Computed density and elastic constant C11 for crystals that contain hafnium

The table that follows reports the density and elastic constant C11 of 11 crystals that contain hafnium, each calculated with LDA in SIESTA 5.4.2. LDA usually gives volumes slightly smaller than measured ones, and so densities that are slightly too high.

<table>
<tr><th>crystal</th><th>density (g/cm³)</th><th>C11 (GPa)</th></tr>
<tr><td>HfWN2 (P-6m2)</td><td>15.3</td><td>630.4</td></tr>
<tr><td>HfPtSi (half-Heusler)</td><td>12.4</td><td>258.8</td></tr>
<tr><td>SrHfCu10 (P6/mmm)</td><td>9.2</td><td>222.1</td></tr>
<tr><td>HfSeS (P3m1)</td><td>7.3</td><td>142.3</td></tr>
<tr><td>ZrHfN2 (P4/mmm)</td><td>10.8</td><td>521.3</td></tr>
<tr><td>HfC (rock salt)</td><td>13.2</td><td>582.5</td></tr>
<tr><td>Sc3Hf (P-6m2)</td><td>6.0</td><td>134.9</td></tr>
<tr><td>HfS (WC type)</td><td>10.7</td><td>268.6</td></tr>
<tr><td>HfSnSe3S (P3m1)</td><td>6.8</td><td>130.4</td></tr>
<tr><td>HfTaGe2 (P4/mmm)</td><td>11.7</td><td>241.1</td></tr>
<tr><td>HfCu (CsCl type)</td><td>12.9</td><td>193.0</td></tr>
</table>

Among these crystals, HfWN2 has the highest elastic constant C11 at 630.4 GPa, while HfSnSe3S has the lowest at 130.4 GPa. There is a broad tendency for the density to be higher in crystals whose elastic constant C11 is higher. The trend does not hold for HfS and HfCu. Although the elastic constant C11 of HfS, 268.6 GPa, is higher than that of HfCu, 193.0 GPa, its density is lower, at 10.7 g/cm³ against 12.9 g/cm³. The same kind of exception also appears for ZrHfN2 and HfPtSi, where the higher elastic constant C11 belongs to ZrHfN2 (521.3 GPa against 258.8 GPa) and yet the density of ZrHfN2 is lower, at 10.8 g/cm³ compared with 12.4 g/cm³ for HfPtSi. Averaged over the 3 crystals that contain sulfur, the elastic constant C11 is 180.4 GPa, compared with 348.0 GPa for the remaining ones.